Computed band gaps in crystals of space group P-4m2

For 7 crystals of space group P-4m2, the band gaps were calculated with WC, using FLEUR MaX-R8.1. The values are collected below. These values rest on structures relaxed earlier with PBE. The column for mean atomic mass is taken from the formula alone. With WC, calculated band gaps tend to come out smaller than measured values.

| crystal | mean atomic mass (u) | band gap (eV) |
|---|---|---|
| In2SbP | 95.59 | 0.0 |
| GaAlSb2 | 85.06 | 0.3 |
| Zn2TeSe | 84.33 | 0.7 |
| Al2SbAs | 62.66 | 0.6 |
| GaAlAs2 | 61.64 | 0.7 |
| GaAlP2 | 39.66 | 1.5 |
| GaAlN2 | 31.18 | 2.6 |

Of the crystals in the table, GaAlN2 has the largest band gap, 2.6 eV, and In2SbP the smallest, 0.0 eV. As a tendency, the crystals with the higher mean atomic masses are those with the smaller band gaps, with some exceptions. Compare Zn2TeSe and Al2SbAs: the mean atomic mass is 84.33 u for Zn2TeSe and 62.66 u for Al2SbAs, while the band gap is 0.7 eV and 0.6 eV. So here the higher mean atomic mass goes with the larger band gap. Down the group, the band gap drops step by step: GaAlN2 2.6 eV, GaAlP2 1.5 eV, GaAlAs2 0.7 eV, GaAlSb2 0.3 eV.